Longitudinal speed of sound, shear modulus, effective electron mass and effective hole mass for a set of crystals that contain aluminium

For 13 crystals that contain aluminium, we calculated longitudinal speed of sound, shear modulus, effective electron mass and effective hole mass with r2SCAN, using the unnamed code. The results are given in the following table.

```json
[
  {"crystal": "Sc2AlInN4", "structure": "Pmmm", "longitudinal speed of sound (km/s)": 8.73, "shear modulus (GPa)": 150.6, "electron mass (mₑ)": 0.3, "hole mass (mₑ)": 0.4},
  {"crystal": "AlIn3N4", "structure": "Pm", "longitudinal speed of sound (km/s)": 6.26, "shear modulus (GPa)": 68.6, "electron mass (mₑ)": 0.1, "hole mass (mₑ)": 0.3},
  {"crystal": "Al6SbAs5", "structure": "P3m1", "longitudinal speed of sound (km/s)": 5.79, "shear modulus (GPa)": 42.3, "electron mass (mₑ)": 0.3, "hole mass (mₑ)": 0.3},
  {"crystal": "AlGaSbP", "structure": "Pmm2", "longitudinal speed of sound (km/s)": 5.42, "shear modulus (GPa)": 41.8, "electron mass (mₑ)": 0.2, "hole mass (mₑ)": 0.2},
  {"crystal": "Y2Sc5AlN8", "structure": "P4/mmm", "longitudinal speed of sound (km/s)": 9.18, "shear modulus (GPa)": 147.9, "electron mass (mₑ)": 0.3, "hole mass (mₑ)": 0.4},
  {"crystal": "Al3GaIn2Sb6", "structure": "P3m1", "longitudinal speed of sound (km/s)": 4.24, "shear modulus (GPa)": 28.4, "electron mass (mₑ)": 0.1, "hole mass (mₑ)": 0.1},
  {"crystal": "AlB2SbP2", "structure": "P3m1", "longitudinal speed of sound (km/s)": 7.50, "shear modulus (GPa)": 80.3, "electron mass (mₑ)": 0.4, "hole mass (mₑ)": 0.3},
  {"crystal": "AlIn5N6", "structure": "P31m", "longitudinal speed of sound (km/s)": 6.06, "shear modulus (GPa)": 65.8, "electron mass (mₑ)": 0.1, "hole mass (mₑ)": 0.2},
  {"crystal": "AlGa5N6", "structure": "R3", "longitudinal speed of sound (km/s)": 7.91, "shear modulus (GPa)": 116.9, "electron mass (mₑ)": 0.2, "hole mass (mₑ)": 0.5},
  {"crystal": "Al2Ga3InN6", "structure": "P31m", "longitudinal speed of sound (km/s)": 7.80, "shear modulus (GPa)": 107.7, "electron mass (mₑ)": 0.2, "hole mass (mₑ)": 0.5},
  {"crystal": "Al2GaIn3N6", "structure": "P31m", "longitudinal speed of sound (km/s)": 6.81, "shear modulus (GPa)": 78.9, "electron mass (mₑ)": 0.2, "hole mass (mₑ)": 0.4},
  {"crystal": "Y3AlN4", "structure": "Pm", "longitudinal speed of sound (km/s)": 6.32, "shear modulus (GPa)": 42.5, "electron mass (mₑ)": 0.4, "hole mass (mₑ)": 0.8},
  {"crystal": "AlGa2In3N6", "structure": "P31m", "longitudinal speed of sound (km/s)": 6.54, "shear modulus (GPa)": 76.8, "electron mass (mₑ)": 0.1, "hole mass (mₑ)": 0.3}
]
```

Among these crystals, Sc2AlInN4 has the highest shear modulus (150.6 GPa), while Al3GaIn2Sb6 has the lowest (28.4 GPa). There is a general tendency for the shear modulus to be higher in crystals whose longitudinal speed of sound is higher. Against this trend, Y2Sc5AlN8 has a higher longitudinal speed of sound than Sc2AlInN4 (9.18 km/s versus 8.73 km/s), and still the shear modulus of Y2Sc5AlN8 is lower: 147.9 GPa against 150.6 GPa. Crystals that contain antimony, of which there are 4, show a mean shear modulus of 48.2 GPa, while the other crystals average 95.1 GPa.